# Results for crystals of three elements: elastic constant C44, Debye temperature and mean nearest-neighbour distance

The table lists the elastic constant C44, Debye temperature and mean nearest-neighbour distance of 9 crystals of three elements, calculated with PBEsol in the unnamed plane-wave code.

```
crystal             C44 (GPa)  elastic Debye temperature (K)  mean nearest-neighbour distance (Å)
Ni3AuSn2 (P6/mmm)        52.9                         298.08                                 2.58
YTiGa (P4/nmm)           41.1                         313.57                                 2.82
Cu2PS4 (I-42m)           29.5                         267.57                                 2.12
NbAlC (R3m)             152.6                         683.74                                 2.09
Ga3In2Sb5 (R3m)          22.6                         221.62                                 2.68
Ti3GaC2 (P6_3/mmc)      128.1                         715.01                                 2.21
ZrNbB4 (P6/mmm)         260.2                         923.86                                 2.03
Cd3Te2Se (P3m1)          12.4                         165.98                                 2.72
CaRu4Sn6 (I-42m)         64.9                         311.74                                 2.65
```

Of the crystals in the table, YTiGa had the largest mean nearest-neighbour distance (2.82 Å) and ZrNbB4 the smallest mean nearest-neighbour distance (2.03 Å). In most cases, a larger mean nearest-neighbour distance was accompanied by a lower elastic constant C44. An exception was CaRu4Sn6, whose mean nearest-neighbour distance of 2.65 Å exceeded the 2.12 Å of Cu2PS4, while its elastic constant C44 of 64.9 GPa was higher than the 29.5 GPa of Cu2PS4. Another exception concerned YTiGa and Ga3In2Sb5. The mean nearest-neighbour distance of YTiGa, 2.82 Å, was larger than the 2.68 Å of Ga3In2Sb5, whereas its elastic constant C44, 41.1 GPa, was higher than the 22.6 GPa found for Ga3In2Sb5. A similar mean nearest-neighbour distance did not imply a similar elastic constant C44: Cu2PS4 (2.12 Å) and NbAlC (2.09 Å) had values of elastic constant C44 of 29.5 GPa and 152.6 GPa, respectively.